### Table of longitudinal speed of sound, elastic constant C12, Poisson's ratio and volume per atom for crystals that contain chlorine

Below are 7 crystals that contain chlorine with their longitudinal speed of sound, elastic constant C12, Poisson's ratio and volume per atom, all computed with PBE+D3(BJ) using CP2K 2026.2.

\begin{tabular}{lrrrrr}
\hline
crystal & structure & longitudinal speed of sound (km/s) & C12 (GPa) & Poisson's ratio & volume per atom (Å³) \\
\hline
RbCl & rock salt & 3.170 & 4.59 & 0.281 & 36.36 \\
KCl & rock salt & 4.011 & 5.06 & 0.270 & 31.05 \\
LiCl & rock salt & 5.861 & 19.28 & 0.199 & 15.91 \\
Cd2AsCl & R3m & 2.919 & 43.95 & 0.391 & 29.48 \\
CsPbCl3 & cubic perovskite & 3.081 & 7.57 & 0.309 & 36.39 \\
CsRbCl2 & P4/mmm & 3.013 & 15.22 & 0.252 & 33.39 \\
Cd2AsCl & P3m1 & 2.886 & 46.27 & 0.402 & 29.28 \\
\hline
\end{tabular}

The highest elastic constant C12 belongs to Cd2AsCl (P3m1), at 46.27 GPa, and the lowest elastic constant C12 to RbCl, at 4.59 GPa. Sorting by elastic constant C12 roughly reverses the order by volume per atom, with smaller volumes per atom mostly among crystals of higher elastic constant C12. Not every pair fits. Although the elastic constant C12 of Cd2AsCl (R3m) is higher than that of LiCl (43.95 GPa, 19.28 GPa), its volume per atom, 29.48 Å³, is larger than the 15.91 Å³ of LiCl.